The table lists the distance to the site's neighbours and change in volume per atom of 11 point defects in crystals that contain copper, calculated with PBE in GPAW.

| crystal | crystal structure | defect | mean distance to neighbours (Å) | change in volume (%) |
|---|---|---|---|---|
| Cu5AgI6 | Pm | 8.33% Te | 2.5505 | -0.641 |
| CaCu2O2 | I4_1/amd | 25% N | 1.8320 | -0.527 |
| CdCu2 | P6_3/mmc | 8.33% Ag | 2.9570 | -0.522 |
| Cu3Ag3Sn2 | Pmm2 | 16.7% Au | 2.9335 | 0.208 |
| Cu2Sb | P4/nmm | Bi-doped, cell of 24 atoms | 2.8592 | 1.153 |
| ZrCdCu2 | Heusler | Au-doped, cell of 32 atoms | 2.8446 | 1.328 |
| Al5Cu3 | Pm | 8.33% Ag | 2.7906 | 1.481 |
| ZnCu2GeSe4 | I-42m | Mn-doped, cell of 32 atoms | 2.5027 | 1.670 |
| AlCu3 | Cu3Au type | Cd-doped, cell of 32 atoms | 2.7132 | 2.263 |
| Cu | fcc | 12.5% Ag | 2.6305 | 6.454 |
| CuAg2Sn | P2_1/m | 25% Pb, −1.2% biaxial strain in the (001) plane | 3.2039 | 13.500 |

The distance to the site's neighbours ranges from 1.8320 Å for CaCu2O2 with 25% N to 3.2039 Å for CuAg2Sn with 25% Pb. Sorting by distance to the site's neighbours gives no clear ordering of the change in volume per atom.